## Crystals that contain indium: mean nearest-neighbour distance, density and formation energy

Calculated values (PET-OMAD-S, UPET) of the mean nearest-neighbour distance, density and formation energy are listed for 15 crystals that contain indium. Mean atomic mass: taken from the formula, not from the calculations.

```json
[
  {"crystal": "Sc3InN4 (C2/m)", "mean atomic mass (u)": 38, "mean nearest-neighbour distance (Å)": 2.214, "density (g/cm³)": 5.524, "formation energy (eV/atom)": -1.51},
  {"crystal": "GaInS3 (R3c)", "mean atomic mass (u)": 56, "mean nearest-neighbour distance (Å)": 2.415, "density (g/cm³)": 4.683, "formation energy (eV/atom)": -0.55},
  {"crystal": "GaInSe2 (I4/mcm)", "mean atomic mass (u)": 86, "mean nearest-neighbour distance (Å)": 2.613, "density (g/cm³)": 5.778, "formation energy (eV/atom)": -0.47},
  {"crystal": "ScGa2In3N6 (Cm)", "mean atomic mass (u)": 51, "mean nearest-neighbour distance (Å)": 2.019, "density (g/cm³)": 6.115, "formation energy (eV/atom)": -0.45},
  {"crystal": "AlGa2InSb4 (Cm)", "mean atomic mass (u)": 96, "mean nearest-neighbour distance (Å)": 2.669, "density (g/cm³)": 5.294, "formation energy (eV/atom)": -0.10},
  {"crystal": "In3Os (P4_2/mnm)", "mean atomic mass (u)": 134, "mean nearest-neighbour distance (Å)": 2.664, "density (g/cm³)": 9.977, "formation energy (eV/atom)": 0.04},
  {"crystal": "Ga3In2As3P2 (Imm2)", "mean atomic mass (u)": 73, "mean nearest-neighbour distance (Å)": 2.456, "density (g/cm³)": 5.075, "formation energy (eV/atom)": -0.27},
  {"crystal": "In4SbAs2N (Pmm2)", "mean atomic mass (u)": 93, "mean nearest-neighbour distance (Å)": 2.508, "density (g/cm³)": 5.993, "formation energy (eV/atom)": 0.04},
  {"crystal": "Al2InBSb4 (Pmm2)", "mean atomic mass (u)": 83, "mean nearest-neighbour distance (Å)": 2.496, "density (g/cm³)": 5.128, "formation energy (eV/atom)": 0.11},
  {"crystal": "Sc4Al3InN8 (P2/m)", "mean atomic mass (u)": 30, "mean nearest-neighbour distance (Å)": 2.130, "density (g/cm³)": 4.882, "formation energy (eV/atom)": -1.40},
  {"crystal": "InRu2Pb3 (Fmmm)", "mean atomic mass (u)": 156, "mean nearest-neighbour distance (Å)": 2.804, "density (g/cm³)": 11.394, "formation energy (eV/atom)": 0.36},
  {"crystal": "Ga3InSb4 (Pmm2)", "mean atomic mass (u)": 101, "mean nearest-neighbour distance (Å)": 2.667, "density (g/cm³)": 5.619, "formation energy (eV/atom)": -0.10},
  {"crystal": "HfIn (Pnma)", "mean atomic mass (u)": 147, "mean nearest-neighbour distance (Å)": 2.831, "density (g/cm³)": 11.142, "formation energy (eV/atom)": -0.06},
  {"crystal": "GaIn2Sb3 (Cc)", "mean atomic mass (u)": 111, "mean nearest-neighbour distance (Å)": 2.703, "density (g/cm³)": 5.672, "formation energy (eV/atom)": -0.08},
  {"crystal": "InSbTe2Se (Imm2)", "mean atomic mass (u)": 114, "mean nearest-neighbour distance (Å)": 2.963, "density (g/cm³)": 6.680, "formation energy (eV/atom)": -0.16}
]
```

InRu2Pb3 has the highest formation energy in the table, 0.36 eV/atom, and Sc3InN4 the lowest, -1.51 eV/atom. Mean atomic mass and formation energy mostly rise together: a higher mean atomic mass usually means a higher formation energy. An exception: the mean atomic mass of InSbTe2Se is higher than that of Al2InBSb4 (114 u against 83 u), but its formation energy is lower (-0.16 eV/atom against 0.11 eV/atom).